Crystals that contain tantalum compared by volume per atom and density of states near the Fermi level

We calculated the volume per atom and density of states near the Fermi level of 8 crystals that contain tantalum with vdW-DF-cx, using VASP 6.6.1, and list them in the table.

```
crystal,structure,volume per atom (Å³),DOS within 0.2 eV of the Fermi level (states/eV per atom)
TaMoN2,Imm2,10.37,0.348
TaNbN2,Imm2,10.73,0.072
TaN,WC type,10.73,0.034
Ta3WC4,Pmmm,10.86,0.358
TaRh6W,P4/mmm,14.11,0.571
Zr2TaSi2,P4/mbm,17.37,0.412
TiTaSe4,P-6m2,20.97,0.657
HfTaSe4,P-6m2,22.34,0.530
```

At 0.657 states/eV per atom, the density of states near the Fermi level of TiTaSe4 is the highest in the table. At the other end stands TaN, whose density of states near the Fermi level of 0.034 states/eV per atom is the lowest. Crystals with a higher density of states near the Fermi level tend to have a larger volume per atom as well. One exception is TaMoN2, which has a higher density of states near the Fermi level than TaN (0.348 states/eV per atom against 0.034 states/eV per atom) but a smaller volume per atom (10.37 Å³ against 10.73 Å³). Averaged over the 3 crystals that contain nitrogen, the density of states near the Fermi level comes to 0.151 states/eV per atom. For the remaining crystals the mean is 0.506 states/eV per atom.